## Results for sheets that contain zinc: electron affinity and mean nearest-neighbour distance

The table below lists the electron affinity and mean nearest-neighbour distance of 9 sheets that contain zinc, calculated with PBE+D3(BJ) in VASP.

```
crystal           form  electron affinity (eV)  mean nearest-neighbour distance (Å)
Mg2ZnCl6      2 layers                     3.1                                2.482
MgZnCl4       3 layers                     3.5                                2.479
ZnSe      single layer                     3.6                                2.522
MgZnBr4       3 layers                     3.7                                2.640
ZnPS3     single layer                     3.7                                2.139
ZnCd2Cl6  single layer                     3.9                                2.554
ZnCdCl4       2 layers                     3.9                                2.513
ZnCdBr4       2 layers                     3.9                                2.669
MgZnI4    single layer                     4.1                                2.870
```

Crystals with a larger mean nearest-neighbour distance mostly had a larger electron affinity as well, though not in every case. Comparing MgZnBr4 with ZnCdCl4 gave an exception. MgZnBr4 had a larger mean nearest-neighbour distance, 2.640 Å against 2.513 Å, and still an electron affinity that was smaller, 3.7 eV against 3.9 eV. Of the crystals in the table, MgZnI4 had the largest mean nearest-neighbour distance (2.870 Å) and ZnPS3 the smallest mean nearest-neighbour distance (2.139 Å).